**Poisson's ratio, transverse speed of sound and formation energy in crystals of three elements, calculated values**

The table lists the Poisson's ratio, transverse speed of sound and formation energy of 17 crystals of three elements, calculated with SevenNet-0 in SevenNet.

| crystal | structure | Poisson's ratio | transverse speed of sound (km/s) | formation energy (eV/atom) |
|---|---|---|---|---|
| TaRhIr2 | P4/mmm | 0.4049 | 1.838 | −0.6832 |
| Fe3Co2Ni7 | P-4m2 | 0.3597 | 2.404 | −0.0234 |
| InCu3O2 | Pmma | 0.4174 | 1.442 | −0.5171 |
| Ge2N2O | Cmc2_1 | 0.2026 | 3.470 | −0.5946 |
| GaIn2P3 | Cc | 0.3014 | 2.520 | −0.2713 |
| LaGdY10 | Cm | 0.4335 | 1.006 | 0.0040 |
| TiNi2Sb | P6_3/mmc | 0.4440 | 1.451 | −0.4483 |
| Li2SnTe3 | Cm | 0.3561 | 1.158 | −0.5546 |
| Cu5Au5Sn2 | P2 | 0.4574 | 0.892 | −0.0231 |
| Mg6InSn | P4/mmm | 0.4139 | 1.423 | −0.0942 |
| LiScO2 | Pnma | 0.3008 | 3.731 | −2.9753 |
| Ca4Li7Al | P2/m | 0.3090 | 2.708 | −0.0645 |
| Ti5CN4 | Immm | 0.2723 | 5.400 | −1.6345 |
| Zr6Ga2Ag | P-62m | 0.4467 | 1.269 | −0.2428 |
| KLaO2 | P6_3/mmc | 0.3603 | 2.617 | −2.4967 |
| MnCoAs4 | P2/m | 0.3763 | 2.258 | −0.3271 |
| Ta2CrC3 | Immm | 0.3246 | 3.161 | −0.3262 |

A higher Poisson's ratio mostly goes with a lower transverse speed of sound. TaRhIr2 has a higher Poisson's ratio than Li2SnTe3 (0.4049 against 0.3561). Its transverse speed of sound, at 1.838 km/s, is nevertheless higher than the 1.158 km/s of Li2SnTe3. Cu5Au5Sn2 has the highest Poisson's ratio in the table (0.4574). The lowest belongs to Ge2N2O (0.2026).